The table lists the mean nearest-neighbour distance and minimum optical phonon frequency of 10 crystals of three elements, calculated with rev-vdW-DF2 in CP2K 2026.2.

\begin{tabular}{lrr}
\hline
crystal & mean nearest-neighbour distance (Å) & min. optical phonon at Γ (cm⁻¹) \\
\hline
Ba3Te2Se (P-6m2) & 3.446 & 43.2 \\
Cd2TeSe (P-4m2) & 2.741 & 39.7 \\
Hg2TeS (R3m) & 2.662 & 10.1 \\
Sc3PbC (Pm-3m) & 2.460 & 122.6 \\
ZnSnS2 (R3m) & 2.460 & 27.5 \\
Al2AsP (P-4m2) & 2.416 & 118.3 \\
Al2SeS (P-6m2) & 2.400 & 27.0 \\
TaMoN (P4/nmm) & 2.185 & 112.9 \\
Si2SnC (Fmm2) & 2.008 & 138.6 \\
SiH2S (P4/mmm) & 1.807 & -111.9 \\
\hline
\end{tabular}

A comparison of the minimum optical phonon frequency and mean nearest-neighbour distance columns reveals no consistent trend. Ba3Te2Se and SiH2S mark the two ends of the mean nearest-neighbour distance range, at 3.446 Å and 1.807 Å respectively. A negative entry in the phonon frequency table denotes an imaginary frequency, and it follows that the structure is not stable in this form.